**Calculated volume per atom, formation energy and density of crystals of space group P2_1**

This table covers 12 crystals of space group P2_1. For each it gives volume per atom, formation energy and density, as calculated with PBE using VASP 6.6.1.

| crystal | volume per atom (Å³) | formation energy (eV/atom) | density (g/cm³) |
|---|---|---|---|
| YTaO4 | 12.163 | −3.21 | 7.596 |
| GeSnO4 | 19.659 | −1.47 | 3.595 |
| WTeO6 | 13.555 | −1.42 | 6.239 |
| YAlBN3 | 10.387 | −1.20 | 4.495 |
| ZnTl2Cl4 | 32.281 | −1.13 | 4.526 |
| ScVSiGe | 16.121 | −0.52 | 5.063 |
| Ru2SiGe | 13.965 | −0.43 | 9.003 |
| FePdSi2 | 12.527 | −0.42 | 7.239 |
| Zn2SiGeN4 | 11.135 | −0.40 | 5.359 |
| Co2SiGe | 11.653 | −0.38 | 7.787 |
| Ru2BSb | 15.337 | 0.18 | 9.060 |
| FeWSn2 | 18.160 | 0.39 | 10.907 |

In general, the higher the density, the higher the formation energy. An exception is YTaO4. It has a higher density than ZnTl2Cl4 (7.596 g/cm³ and 4.526 g/cm³), yet a lower formation energy (−3.21 eV/atom and −1.13 eV/atom). Of these crystals, FeWSn2 has the highest formation energy, at 0.39 eV/atom. YTaO4 has the lowest formation energy, at −3.21 eV/atom.